### Band gaps across crystals of space group P3m1

Here are 17 crystals of space group P3m1. Their band gaps were calculated with PBEsol+D3 in SIESTA 5.4.2. Relaxation was done separately, with r2SCAN. Mean atomic mass comes straight from the formula, not from the calculations.

```
crystal     band gap (eV)  mean atomic mass (u)
AlSiCN               3.23                    20
GaAlN2               2.52                    31
InSiCN               1.63                    42
GeC                  1.83                    42
Ga5InN6              0.87                    46
ZnS                  2.27                    49
ZnCdO2               0.00                    52
Ga5InP6              0.88                    54
GaIn2N3              0.00                    57
Zn2SeS               1.69                    60
GaAlAs2              0.95                    62
MgCdAsCl             0.00                    62
GaIn2P3              0.62                    65
Cd2SeS               0.79                    84
GaAlSb2              0.32                    85
Cd8Te3Se4S           0.38                   102
GaIn2Sb3             0.00                   111
```

A higher mean atomic mass usually goes with a smaller band gap. One exception is Cd2SeS. Its mean atomic mass is higher than that of ZnCdO2 (84 u vs 52 u), but its band gap is larger (0.79 eV vs 0.00 eV). Another exception is Zn2SeS against Ga5InN6. The mean atomic mass of Zn2SeS is higher, 60 u against 46 u, but its band gap of 1.69 eV is larger than the 0.87 eV of Ga5InN6.